Crystals that contain nitrogen: calculated density and volume per atom

For 6 crystals that contain nitrogen, we calculated the density and volume per atom with r2SCAN+D3(BJ), using VASP 6.6.1, and collect the results in the following table. The column with the mean atomic mass contains no calculated values. These follow from the formula of each crystal.

| crystal | structure | density (g/cm³) | volume per atom (Å³) | mean atomic mass (u) |
|---|---|---|---|---|
| BN | wurtzite | 3.5 | 5.9 | 12.4 |
| PH12C6SN3 | R3m | 1.6 | 8.7 | 8.2 |
| H11NO4 | P1 | 1.0 | 8.9 | 5.6 |
| AlN | P6_3/mmc | 3.5 | 9.6 | 20.5 |
| Si3N4 | P-43m | 3.4 | 9.8 | 20.0 |
| Ta2N | CdI2 type | 15.7 | 13.3 | 125.3 |

In most cases, a higher mean atomic mass goes together with a higher density. Si3N4 is an exception to this trend: its mean atomic mass is higher than that of BN (20.0 u against 12.4 u), yet its density is lower (3.4 g/cm³ against 3.5 g/cm³). The density ranges from 1.0 g/cm³ for H11NO4 to 15.7 g/cm³ for Ta2N.